**Calculated band gap, effective electron mass and formation energy of crystals of space group I222**

Listed below are 7 crystals of space group I222 with their band gap, effective electron mass and formation energy. All values were calculated with PBE, using GPAW 26.7.0.

| crystal | band gap (eV) | electron mass (mₑ) | formation energy (eV/atom) |
|---|---|---|---|
| Ba4MgZnAs4 | 0.72 | 0.37 | −0.994 |
| Na4VSbAs4 | 0.90 | 1.30 | −0.337 |
| K3Nb2Ag6PS12 | 1.01 | 0.83 | −0.637 |
| K3NbAg6P2S12 | 1.14 | 0.46 | −0.561 |
| Na4NbSbAs4 | 1.21 | 1.11 | −0.352 |
| Na4TaSbAs4 | 1.27 | 0.66 | −0.339 |
| ZrHf4GeO12 | 4.40 | 0.65 | −2.915 |

A higher formation energy tends to go with a larger effective electron mass, though not in every case. Ba4MgZnAs4 and ZrHf4GeO12 are an exception. The formation energy of Ba4MgZnAs4, −0.994 eV/atom, exceeds that of ZrHf4GeO12, −2.915 eV/atom, yet the effective electron mass of Ba4MgZnAs4 is smaller: 0.37 mₑ against 0.65 mₑ. In the series Na4VSbAs4 1.30 mₑ, Na4NbSbAs4 1.11 mₑ, Na4TaSbAs4 0.66 mₑ, one element moves down a group and the effective electron mass falls at each step.